## Table of band gap, density and volume per atom for crystals of space group P-4m2 that contain arsenic

The table lists the band gap, density and volume per atom of 11 crystals of space group P-4m2 that contain arsenic, calculated with PBEsol in GPAW. Only the formula is needed for the mean atomic mass, so it does not depend on the calculations.

\begin{tabular}{lrrrr}
\hline
crystal & mean atomic mass (u) & band gap (eV) & density (g/cm³) & volume per atom (Å³) \\
\hline
Al4AsP3 & 34 & 1.257 & 2.711 & 21.111 \\
Li2Mg2BiAs & 58 & 0.488 & 4.268 & 22.460 \\
Ga4AsP3 & 56 & 1.291 & 4.375 & 21.195 \\
Ga3AlAs4 & 67 & 0.706 & 4.833 & 23.013 \\
In4AsP3 & 78 & 0.316 & 5.008 & 25.993 \\
AlGaIn2As4 & 78 & 0.247 & 5.118 & 25.388 \\
ZnGeAs2 & 72 & 0.000 & 5.328 & 22.428 \\
In4Sb3As & 112 & 0.000 & 5.699 & 32.762 \\
In3AgAs2Te2 & 107 & 0.000 & 5.861 & 30.362 \\
In2AsN & 80 & 0.000 & 6.285 & 21.040 \\
B2BiAs & 76 & 0.279 & 7.620 & 16.644 \\
\hline
\end{tabular}

For Al4AsP3 1.257 eV, Ga4AsP3 1.291 eV, In4AsP3 0.316 eV, where a single element moves down its group, the band gap shows no steady trend. In most cases, a crystal with a higher mean atomic mass has a smaller band gap.

The tendency does not hold for In4AsP3 and ZnGeAs2: In4AsP3 has the higher mean atomic mass, 78 u against 72 u, but a larger band gap, 0.316 eV against 0.000 eV. The 3 crystals that contain phosphorus have a mean band gap of 0.955 eV. For the others, the mean is 0.215 eV.

Keep in mind that some of these crystals exist only on paper. Whether each of them can be made is not something these calculations tell us.